Calculations with SevenNet-l3i5+D3(BJ) in SevenNet yield the distance to the site's neighbours and change in volume per atom of 13 point defects in crystals that contain strontium, which the table collects.

| crystal | crystal structure | defect | mean distance to neighbours (Å) | change in volume (%) |
|---|---|---|---|---|
| SrRu2O6 | P-31m | Se-doped, cell of 27 atoms | 2.40 | 1.625 |
| Sr2HfTiO6 | I4/m | Sn-doped, cell of 40 atoms | 2.05 | 1.448 |
| Sr2TiMnO6 | Fm-3m | F-doped, cell of 40 atoms | 2.05 | 1.269 |
| SrCa4S5 | R-3m | As-doped, cell of 30 atoms | 2.88 | 1.214 |
| Sr2ZrHfO6 | I4/m | F-doped, cell of 30 atoms | 2.24 | 1.181 |
| Sr2LiCoN2 | P4_2/mnm | Mg-doped, cell of 24 atoms | 2.02 | 1.014 |
| Sr3P2O8 | R-3m | 3.12% F | 1.67 | 0.558 |
| NaSrIn3P4 | P-43m | Cd-doped, cell of 36 atoms | 2.56 | 0.410 |
| SrTi2PbO6 | Pmm2 | 8.33% N | 1.99 | −0.297 |
| SrTiO3 | cubic perovskite | 25% V | 1.95 | −0.607 |
| SrSiO3 | cubic perovskite | Lu-doped, cell of 40 atoms | 2.51 | −0.660 |
| SrHfO3 | I4/mcm | V-doped, cell of 40 atoms | 1.99 | −1.647 |
| BaSr3F8 | C2/m | 11.1% Sc | 2.31 | −3.651 |

With 2.88 Å, As-doped SrCa4S5 has the largest distance to the site's neighbours of all, while the distance to the site's neighbours of Sr3P2O8 with 3.12% F, 1.67 Å, is the smallest in the table. No tendency connects the change in volume per atom with the distance to the site's neighbours among these crystals. Among the crystals, 9 contain oxygen. Their distances to the site's neighbours average 2.09 Å, those of the others 2.44 Å.